# Sheets that contain tellurium: ionisation energy, electron affinity and mean nearest-neighbour distance

Listed here are 6 sheets that contain tellurium with their ionisation energy, electron affinity and mean nearest-neighbour distance. I obtained every value from PBE+D3 calculations run in CP2K.

```
crystal                             form  ionisation energy (eV)  electron affinity (eV)  mean nearest-neighbour distance (Å)
Bi2Te3                      single layer                   5.455                     4.5                                 3.12
BiSbTe3                         2 layers                   4.204                     3.8                                 3.08
Sb2Te3                          3 layers                   3.948                     3.7                                 3.07
BiSbTe2Se           parallel, Te over Te                   5.132                     4.5                                 3.04
GaInTe2                     single layer                   5.361                     4.0                                 2.67
GaTe       turned 180°, Te over a hollow                   4.764                     4.0                                 2.57
```

The ionisation energy is highest for Bi2Te3 and lowest for Sb2Te3. Crystals with a higher ionisation energy mostly have a larger electron affinity as well. The tendency does not hold for GaInTe2 and BiSbTe2Se. Although GaInTe2 has the higher ionisation energy, 5.361 eV compared with 5.132 eV, its electron affinity of 4.0 eV is smaller than the 4.5 eV of BiSbTe2Se. Mean ionisation energy: 4.428 eV for the 3 crystals that contain antimony, 5.193 eV for the rest.